## Computed data for crystals of space group P2/m: volume per atom, band gap, lattice parameter b and effective electron mass

We calculated the volume per atom, band gap, lattice parameter b and effective electron mass of 6 crystals of space group P2/m with LDA in GPAW. The table collects the results. As LDA usually underestimates volumes slightly, the calculated densities tend to be slightly too high.

| crystal | volume per atom (Å³) | band gap (eV) | b (Å) | electron mass (mₑ) |
|---|---|---|---|---|
| PtSnO4 | 11.03 | 0.418 | 3.16 | 1.8 |
| HfPtS4 | 19.07 | 0.535 | 3.56 | 0.4 |
| OsAsP | 15.42 | 0.594 | 2.94 | 0.8 |
| InCdS2Cl | 22.34 | 0.607 | 3.66 | 0.2 |
| ScCdS2Cl | 21.00 | 0.751 | 3.58 | 0.3 |
| AlCdS2Cl | 21.39 | 1.259 | 3.42 | 0.2 |

The band gap ranges from 0.418 eV for PtSnO4 to 1.259 eV for AlCdS2Cl. A larger effective electron mass mostly goes with a smaller band gap. Compared with HfPtS4, OsAsP has the larger effective electron mass (0.8 mₑ against 0.4 mₑ), yet its band gap is larger, at 0.594 eV against 0.535 eV. The mean band gap is 0.872 eV for the 3 crystals that contain cadmium and 0.516 eV for the others.